**Product of resistivity and mean free path, density of states near the Fermi level and formation energy of crystals that contain thallium, computed values**

The product of resistivity and mean free path, density of states near the Fermi level and formation energy of the 6 crystals that contain thallium in the following table are calculated values, obtained with PBEsol as implemented in GPAW.

```json
[
  {"crystal": "MgTl", "structure": "CsCl type", "resistivity × mean free path (×10⁻¹⁶ Ω m²)": 8.5, "DOS within 0.2 eV of the Fermi level (states/eV per atom)": 0.4, "formation energy (eV/atom)": -0.097},
  {"crystal": "SrTl", "structure": "CsCl type", "resistivity × mean free path (×10⁻¹⁶ Ω m²)": 13.7, "DOS within 0.2 eV of the Fermi level (states/eV per atom)": 0.6, "formation energy (eV/atom)": -0.476},
  {"crystal": "Li2MgTl", "structure": "Heusler", "resistivity × mean free path (×10⁻¹⁶ Ω m²)": 11.3, "DOS within 0.2 eV of the Fermi level (states/eV per atom)": 0.3, "formation energy (eV/atom)": -0.231},
  {"crystal": "TlBi2", "structure": "P6/mmm", "resistivity × mean free path (×10⁻¹⁶ Ω m²)": 10.0, "DOS within 0.2 eV of the Fermi level (states/eV per atom)": 0.5, "formation energy (eV/atom)": -0.013},
  {"crystal": "CaTl", "structure": "CsCl type", "resistivity × mean free path (×10⁻¹⁶ Ω m²)": 11.7, "DOS within 0.2 eV of the Fermi level (states/eV per atom)": 0.5, "formation energy (eV/atom)": -0.515},
  {"crystal": "Ti3TlC", "structure": "Pm-3m", "resistivity × mean free path (×10⁻¹⁶ Ω m²)": 15.8, "DOS within 0.2 eV of the Fermi level (states/eV per atom)": 0.8, "formation energy (eV/atom)": -0.546}
]
```

The product of resistivity and mean free path is largest for Ti3TlC, at 15.8 ×10⁻¹⁶ Ω m², and smallest for MgTl, at 8.5 ×10⁻¹⁶ Ω m². The formation energy and the product of resistivity and mean free path tend to move in opposite directions: where the formation energy is higher, the product of resistivity and mean free path is mostly smaller. This is not without exceptions. SrTl, whose formation energy of -0.476 eV/atom is higher than that of CaTl (-0.515 eV/atom), has a product of resistivity and mean free path of 13.7 ×10⁻¹⁶ Ω m², which is larger than the 11.7 ×10⁻¹⁶ Ω m² of CaTl. In the series MgTl 8.5 ×10⁻¹⁶ Ω m², CaTl 11.7 ×10⁻¹⁶ Ω m², SrTl 13.7 ×10⁻¹⁶ Ω m², each step down the group brings an increase in the product of resistivity and mean free path.